**Computed mean nearest-neighbour distance and formation energy of crystals of three elements**

This table gives computed mean nearest-neighbour distance and formation energy for 11 crystals of three elements. The calculations used PET-OMat-S as implemented in UPET 0.3.1.

```
crystal  structure  mean nearest-neighbour distance (Å)  formation energy (eV/atom)
CuPN2        I-42d                                 1.77                     -0.1956
VWN2        P4/mmm                                 2.12                     -0.4479
Hf3MoN2       Amm2                                 2.14                     -1.0505
TiWN2        P-3m1                                 2.16                     -0.9281
Hf3MoN4     Pmn2_1                                 2.25                     -1.3128
NiCuSe2       P3m1                                 2.32                     -0.1430
ZrHfC2       P-6m2                                 2.33                     -0.7621
Cd8SeS7       P3m1                                 2.58                     -0.6416
Sc6As2S       C2/m                                 2.64                     -1.0770
TiAl4Mo       Amm2                                 2.68                     -0.2992
LaMgGa       P-62m                                 3.03                     -0.4774
```

LaMgGa has the largest mean nearest-neighbour distance in the table, at 3.03 Å. CuPN2 has the smallest, at 1.77 Å. No systematic dependence of the formation energy on the mean nearest-neighbour distance appears in these data. The mean nearest-neighbour distance barely separates VWN2 (2.12 Å) from TiWN2 (2.16 Å). The formation energy does, with -0.4479 eV/atom against -0.9281 eV/atom.